**Point defects in crystals that contain bromine: calculated maximum atomic spin moment and gap between filled and empty levels**

For 9 point defects in crystals that contain bromine, the maximum atomic spin moment and gap between filled and empty levels given below were obtained from HSE06@PBE calculations performed in GPAW 26.7.0. The crystal structures had been relaxed beforehand with PBE+D3(BJ).

```
crystal	crystal structure	defect	max. spin moment of an atom (μB)	gap between filled and empty levels (eV)
Pb2I3Br	P3m1	Br vacancy, cell of 23 atoms	0.1	0.599
BiSBr	Pnma	Sn-doped, cell of 24 atoms	0.2	0.609
MoTe4Br	P-1	Cl-doped, cell of 24 atoms	0.3	0.688
GaSBr	Pmmn	Ga vacancy, cell of 23 atoms	0.2	0.756
HgIBr	P-4m2	12.5% Te	0.3	0.822
NbSeSBr2	C2/m	Sb-doped, cell of 30 atoms	0.3	0.942
ZrHfBr8	P2	Br vacancy (site 4 of 4), cell of 29 atoms	0.3	1.100
MgBr2	CdI2 type	Se-doped, −0.5% biaxial strain in the (0001) plane, cell of 27 atoms	0.3	1.477
BeBr2	Ibam	Br interstitial, cell of 31 atoms	0.3	1.680
```

The data show a tendency for the maximum atomic spin moment to be larger in crystals whose gap between filled and empty levels is larger. The tendency does not hold for the Ga vacancy in GaSBr relative to Cl-doped MoTe4Br: with 0.756 eV against 0.688 eV, the Ga vacancy in GaSBr has the larger gap between filled and empty levels, but its maximum atomic spin moment of 0.2 μB is smaller than that of Cl-doped MoTe4Br, 0.3 μB. The Br interstitial in BeBr2 has the largest gap between filled and empty levels in the table (1.680 eV), and the Br vacancy in Pb2I3Br the smallest gap between filled and empty levels (0.599 eV). For the Br vacancy in Pb2I3Br and Sn-doped BiSBr, the gap between filled and empty levels is almost the same (0.599 eV versus 0.609 eV), whereas the maximum atomic spin moment differs distinctly (0.1 μB versus 0.2 μB).